Computed electron affinity, band gap and ionisation energy in films with (001) faces

Each of the 13 films with (001) faces below was calculated with LAK in VASP, and the table gives the resulting electron affinity, band gap and ionisation energy. The crystal structures were relaxed beforehand with PBE, a different method from the one used for these values.

| crystal | crystal structure | film | electron affinity (eV) | band gap (eV) | ionisation energy (eV) |
|---|---|---|---|---|---|
| ScN(001) | rock salt | 20.3 Å | 3.394 | 0.475 | 3.87 |
| GeO2(001) | P4_12_12 | 9.1 Å | 5.901 | 2.596 | 8.50 |
| NiWO4(001) | P2/c | 5.0 Å | 5.445 | 1.844 | 7.29 |
| Ag2SO4(001) | Fddd | 9.2 Å | 4.845 | 1.873 | 6.72 |
| LuScO3(001) | C2/m | 5.9 Å | 2.347 | 4.038 | 6.38 |
| TlCl(001) | rock salt | 16.3 Å | 2.774 | 3.060 | 5.83 |
| Y2Sc3N5(001) | – | 11 Å, Y at the surface | 1.888 | 0.616 | 2.50 |
| Si(001) | diamond | 15.0 Å, H-capped | 3.623 | 1.589 | 5.21 |
| ZrSnO4(001) | I4_1/amd | 3.4 Å | 5.627 | 0.932 | 6.56 |
| SrO(001) | rock salt | 15.6 Å | 1.105 | 2.752 | 3.86 |
| Ca3Pb2Br10(001) | – | 11 Å, Pb at the surface | 3.032 | 3.441 | 6.47 |
| SiO2(001) | P4_12_12 | 8.9 Å | 4.479 | 3.987 | 8.47 |
| CoSbS(001) | P2_13 | 11.7 Å | 4.438 | 0.495 | 4.93 |

- The electron affinity ranges from 1.105 eV for SrO(001) up to 5.901 eV for GeO2(001).
- As a tendency, the crystals with the higher ionisation energies are also those with the larger electron affinities, with some exceptions.
- This does not hold for LuScO3(001) against ScN(001). With 6.38 eV its ionisation energy is higher than the 3.87 eV of ScN(001), but its electron affinity is smaller: 2.347 eV compared with 3.394 eV.
- Ca3Pb2Br10(001) and CoSbS(001) also go against the trend. Ca3Pb2Br10(001) has the higher ionisation energy (6.47 eV against 4.93 eV), yet its electron affinity is smaller (3.032 eV against 4.438 eV).
- Taking only the 3 crystals that contain scandium, the mean electron affinity comes to 2.543 eV, against 4.127 eV for the remaining ones.